This table contains calculated density and mean nearest-neighbour distance for 8 crystals that contain barium. Method: revTPSS. Code: VASP 6.6.1.

```
crystal	structure	density (g/cm³)	mean nearest-neighbour distance (Å)
BaSn2PbO6	I4mm	8.019	2.186
BaSn2PbO6	Amm2	7.928	2.187
Ba2TaBiO6	R-3	7.925	2.190
BaSnO3	cubic perovskite	7.048	2.249
BaSi2	P4_132	4.276	2.749
BaSrIN	R3m	5.138	2.915
Ba3SnO	Pm-3m	5.625	2.948
Ba2SeS	P4/mmm	4.603	3.264
```

No crystal in the table exceeds BaSn2PbO6 (I4mm) in density (8.019 g/cm³), and none falls below BaSi2 (4.276 g/cm³). Crystals with a larger mean nearest-neighbour distance tend to have a lower density. A deviation: Ba3SnO has mean nearest-neighbour distance 2.948 Å and density 5.625 g/cm³, while BaSi2 has mean nearest-neighbour distance 2.749 Å and density 4.276 g/cm³. Although the mean nearest-neighbour distance of Ba3SnO is larger, its density is higher. For the 5 members that contain oxygen, the mean density is 7.309 g/cm³. For all other members it is 4.672 g/cm³.